# Films with (10-10) faces: minimum direct gap and surface energy

None of the values in this table are measured. The minimum direct gap and surface energy of these 11 films with (10-10) faces come from PBEsol calculations carried out in VASP.

```
crystal,crystal structure,film,minimum direct gap (eV),surface energy (J/m²)
BeO(10-10),wurtzite,18.7 Å,5.9,1.5
ZnTe(10-10),wurtzite,3.7 Å,2.2,0.3
Sr2MgH6(10-10),P-3m1,14.1 Å,1.6,0.7
GaSb(10-10),wurtzite,3.7 Å,1.5,0.4
AlGaCu2O4(10-10),P-3m1,10.1 Å,1.5,0.9
AlSb(10-10),wurtzite,15.0 Å,1.0,0.5
HgTe(10-10),wurtzite,4.0 Å,1.0,0.1
Mg3Se2S(10-10),P-3m1,9.8 Å,0.6,1.1
TiSiC2(10-10),P6_3mc,14.0 Å,0.5,2.1
K2HgAs(10-10),P6_3/mmc,9.0 Å,0.3,0.1
MgPb3S4(10-10),R-3m,3.5 Å,0.2,0.5
```

If you look for a link between minimum direct gap and surface energy in these data, you will not find a clear one.